# Results for crystals of four elements, shear modulus, volume per atom and Debye temperature

What follows is a table of shear modulus, volume per atom and Debye temperature for 7 crystals of four elements, computed with PBE in VASP 6.6.1.

```
crystal             shear modulus (GPa)  volume per atom (Å³)  elastic Debye temperature (K)
Cs2Na2TeS (P2_1/m)                  8.3                36.185                         151.96
GaIn2Sb2As (P3m1)                  23.2                32.071                         217.46
ZnCd2Te2S (P3m1)                   11.1                30.686                         156.61
MgCd3Te2S2 (P3m1)                  14.9                30.120                         191.48
Al4Bi2SbP (P3m1)                   25.2                29.042                         245.97
AlGaIn2P4 (P-4m2)                  38.7                23.482                         360.33
TaCoRhRu (Pmmm)                   135.9                13.910                         441.68
```

Mostly, the crystals with a larger volume per atom show a lower Debye temperature. GaIn2Sb2As goes against this: its volume per atom is larger than that of ZnCd2Te2S (32.071 Å³ against 30.686 Å³), yet its Debye temperature is higher, 217.46 K against 156.61 K.